## Formation energy and maximum zone-centre phonon frequency without LO shift of crystals that contain oxygen

The formation energy and maximum zone-centre phonon frequency without LO shift below are computed values. We got them with PBEsol+D3(BJ)-ATM in the unnamed plane-wave code, for 7 crystals that contain oxygen.

| crystal | formation energy (eV/atom) | max. phonon at Γ, no LO shift (cm⁻¹) |
|---|---|---|
| SiCO4 (Cmmm) | −1.066 | 997.94 |
| YAlO3 (cubic perovskite) | −3.377 | 811.77 |
| YAlO3 (I4/mcm) | −3.458 | 803.15 |
| KLaHf2O6 (P4/mmm) | −3.361 | 791.52 |
| YAlO3 (Imma) | −3.478 | 775.77 |
| AlGaIn2O6 (P-6m2) | −2.107 | 730.07 |
| ZrGeO4 (I-4m2) | −2.524 | 725.61 |

The maximum zone-centre phonon frequency without LO shift runs from 725.61 cm⁻¹ for ZrGeO4 up to 997.94 cm⁻¹ for SiCO4. Compare the maximum zone-centre phonon frequency without LO shift with the formation energy. There's no clear pattern in this table.